For 6 crystals of space group Immm that contain nitrogen, the lattice parameter b, band gap and lattice parameter a given here were obtained from calculations with LAK, performed in VASP.

| crystal | b (Å) | band gap (eV) | a (Å) |
|---|---|---|---|
| Y2ScN3 | 4.831 | 0.740 | 3.3943 |
| ScIn2N3 | 4.683 | 1.445 | 3.2915 |
| YSc4N5 | 4.637 | 0.620 | 3.2645 |
| Zr2Ti2NbN5 | 4.478 | 0.000 | 3.1553 |
| ScGa2N3 | 4.458 | 2.321 | 3.0645 |
| ScAl2N3 | 4.321 | 2.013 | 2.9654 |

The sequence of the crystals is identical whether they are ordered by lattice parameter b or by lattice parameter a.